**Outward shift of the neighbours and maximum shift of a host atom for a set of point defects in crystals that contain oxygen**

For 7 point defects in crystals that contain oxygen, the outward shift of the neighbours and maximum shift of a host atom were calculated with PBEsol using Quantum ESPRESSO. The results are given in the table.

```
crystal     crystal structure                                                                              defect  mean outward shift of neighbours (Å)  max. shift of a host atom (Å)
FeOF                   Pmn2_1                                                         O vacancy, cell of 23 atoms                                  0.13                          0.243
CaCdO2                 P4/mmm                                                 Cd-on-Ca antisite, cell of 32 atoms                                  0.01                          0.024
BaTiO3                   Amm2  O vacancy (site 1 of 2), −2.4% biaxial strain in the (001) plane, cell of 29 atoms                                  0.16                          0.268
SrTiO3       cubic perovskite                                                        Ti vacancy, cell of 39 atoms                                  0.08                          0.124
MgZn2Cd3O6               P3m1                                   Cd-on-Zn antisite (site 1 of 2), cell of 36 atoms                                  0.18                          0.214
K3NbO8                  I-42m                                          K vacancy (12-fold site), cell of 23 atoms                                  0.05                          0.118
Ta3NbO10                 Amm2                                          Ta vacancy (site 1 of 3), cell of 27 atoms                                 -0.14                          0.845
```

Within this table, the maximum shift of a host atom cannot be inferred from the outward shift of the neighbours. The two show no clear trend. Of the crystals in the table, the Cd-on-Zn antisite in MgZn2Cd3O6 has the largest outward shift of the neighbours (0.18 Å) and the Ta vacancy in Ta3NbO10 the smallest outward shift of the neighbours (-0.14 Å).